### Density, mean nearest-neighbour distance and minimum direct gap of crystals of two elements

We begin with a table of 10 crystals of two elements and their density, mean nearest-neighbour distance and minimum direct gap. The values come from calculations with PBE+D3, carried out in SIESTA. The mean atomic mass follows from the formula alone, so it is not among the calculated results.

| crystal | structure | density (g/cm³) | mean atomic mass (u) | mean nearest-neighbour distance (Å) | minimum direct gap (eV) |
|---|---|---|---|---|---|
| AsI3 | R-3 | 5.186 | 114 | 2.86 | 1.9 |
| Bi2S3 | R-3m | 6.551 | 103 | 2.80 | 0.5 |
| CuI | zinc blende | 5.604 | 95 | 2.64 | 1.6 |
| RbBr | rock salt | 3.183 | 83 | 3.51 | 4.3 |
| GaSe | P6_3mc | 4.787 | 74 | 2.49 | 0.7 |
| GaSe | P-6m2 | 4.847 | 74 | 2.48 | 0.7 |
| MgBr2 | CdI2 type | 3.790 | 61 | 2.70 | 4.4 |
| CdF2 | fluorite | 6.131 | 50 | 2.37 | 3.5 |
| ZnS | wurtzite | 4.069 | 49 | 2.35 | 2.4 |
| Li2O | antifluorite | 2.041 | 10 | 1.99 | 5.3 |

Of all the crystals listed, RbBr has the largest mean nearest-neighbour distance, at 3.51 Å. The smallest mean nearest-neighbour distance belongs to Li2O, at 1.99 Å. There is a tendency in the table for the mean nearest-neighbour distance to be larger where the mean atomic mass is higher. We should not read too much into this tendency. For Bi2S3 the mean atomic mass is 103 u and for RbBr it is 83 u, so Bi2S3 has the higher mean atomic mass. Its mean nearest-neighbour distance, however, is smaller, at 2.80 Å against 3.51 Å.